**Results for crystals that contain bismuth: formation energy, volume per atom and density**

We calculate the formation energy, volume per atom and density of 8 crystals that contain bismuth with AM05, using SIESTA 5.4.2, and collect the results in the table below. The column for the mean atomic mass follows from each formula and needs no calculation.

```
crystal,structure,mean atomic mass (u),formation energy (eV/atom),volume per atom (Å³),density (g/cm³)
Li2NbBiO6,R-3,41.2,-1.8151,11.6,5.9
Ba3BiN,P6_3/mmc,127.0,-1.0172,33.6,6.3
LaScAlBiO6,R3,51.6,-2.6710,13.1,6.5
TlBiSeS,C2/m,131.1,-0.4605,28.4,7.7
CaSnBi2,P4/mmm,144.2,-0.4363,29.3,8.2
Al2Ni4BiSb,Pm,77.4,-0.1798,14.7,8.8
Sr4Hf4Pb4BiAs,P1,155.5,-0.3721,28.5,9.1
FeRuBi2O6,R3,67.1,-1.0528,12.2,9.1
```

The largest value of the volume per atom belongs to Ba3BiN (33.6 Å³) and the smallest to Li2NbBiO6 (11.6 Å³). In most cases a larger volume per atom comes with a higher mean atomic mass. A comparison of Ba3BiN and Sr4Hf4Pb4BiAs runs against this tendency. Ba3BiN has the larger volume per atom of the two (33.6 Å³ against 28.5 Å³), while its mean atomic mass (127.0 u) is lower than that of Sr4Hf4Pb4BiAs (155.5 u).